Calculated band gaps of crystals of space group Amm2

The following table contains calculated band gaps for 7 crystals of space group Amm2. The calculations used PBEsol0 as implemented in VASP. These calculations used structures relaxed in advance with r2SCAN. The mean atomic mass is determined by the formula and requires no calculation.

\begin{tabular}{lrr}
\hline
crystal & mean atomic mass (u) & band gap (eV) \\
\hline
BaZr2PbO6 & 62 & 5.37 \\
BaTiO3 & 47 & 4.27 \\
Mn2SeSO8 & 29 & 4.17 \\
BaTi2PbO6 & 54 & 3.76 \\
BaSn2PbO6 & 68 & 3.14 \\
Al4Sb3As & 69 & 1.77 \\
Cu4Hg2GeSnS8 & 69 & 1.56 \\
\hline
\end{tabular}

The table shows a tendency for the band gap and the mean atomic mass to vary in opposite directions. Although BaZr2PbO6 has a larger band gap than Mn2SeSO8 (5.37 eV and 4.17 eV), its mean atomic mass of 62 u is higher than the 29 u of Mn2SeSO8. The largest and smallest values of the band gap are those of BaZr2PbO6 (5.37 eV) and Cu4Hg2GeSnS8 (1.56 eV). For the 4 crystals that contain barium, the band gap averages 4.13 eV. The remaining crystals average 2.50 eV.